**Calculated maximum shift of a host atom and gap between filled and empty levels of point defects in crystals that contain carbon**

We calculate the maximum shift of a host atom and gap between filled and empty levels of 14 point defects in crystals that contain carbon. We use PBEsol and run the calculations in the unnamed code. The table below shows the results.

| crystal | crystal structure | defect | max. shift of a host atom (Å) | gap between filled and empty levels (eV) |
|---|---|---|---|---|
| HfSiC2 | R3m | F interstitial, cell of 29 atoms | 0.091 | 0.0 |
| Si4SnC5 | Cm | Cu interstitial, cell of 31 atoms | 0.216 | 0.0 |
| SiPbTeC | – | Pb vacancy, sheet, cell of 35 atoms | 0.329 | 0.0 |
| In2CS | P3m1 | S-on-In antisite (4-fold site), cell of 36 atoms | 0.243 | 0.0 |
| C | diamond | F interstitial, cell of 55 atoms | 0.513 | 0.0 |
| ZrSiC2 | R3m | Si vacancy, cell of 63 atoms | 0.555 | 0.1 |
| BC2N | P222_1 | N vacancy, −0.8% biaxial strain in the (010) plane, cell of 63 atoms | 0.142 | 0.2 |
| Si6GeSn3C2 | P3 | Si-on-C antisite (site 1 of 2), cell of 36 atoms | 0.345 | 0.3 |
| HC2N3 | Cmc2_1 | H vacancy, cell of 47 atoms | 0.145 | 0.4 |
| K2PdC2 | P-3m1 | C interstitial, cell of 31 atoms | 1.584 | 0.4 |
| SiC4 | R-3m | C-on-Si antisite, cell of 70 atoms | 0.202 | 0.9 |
| TiSiC2 | R3m | Si-on-Ti antisite, −1% biaxial strain in the (0001) plane, cell of 64 atoms | 0.138 | 1.2 |
| SiCO4 | P2 | O vacancy (site 2 of 6), cell of 35 atoms | 0.451 | 5.1 |
| Si3CO8 | C2 | O vacancy (site 1 of 4), cell of 23 atoms | 0.502 | 5.6 |

Compare the maximum shift of a host atom with the gap between filled and empty levels. No clear trend links them in this set.